## Calculated elastic constant C11, mean nearest-neighbour distance and elastic constant C44 of crystals of the Cu3Au type

In SIESTA 5.4.2, with vdW-DF-C09, the elastic constant C11, mean nearest-neighbour distance and elastic constant C44 were calculated for 7 crystals of the Cu3Au type, and the table reports the results.

```
crystal  C11 (GPa)  mean nearest-neighbour distance (Å)  C44 (GPa)
VRh3        445.29                                 2.66        219
VRu3        440.56                                 2.66        197
Ni3Si       330.39                                 2.45        143
Ni3Pt       319.63                                 2.55        154
FeNi3       302.00                                 2.47        142
Fe3Si       269.20                                 2.50        116
VAu3        173.97                                 2.88         58
```

Between the mean nearest-neighbour distance and the elastic constant C44, no clear relation can be seen in these results. The largest mean nearest-neighbour distance in the table belongs to VAu3 (2.88 Å), the smallest to Ni3Si (2.45 Å).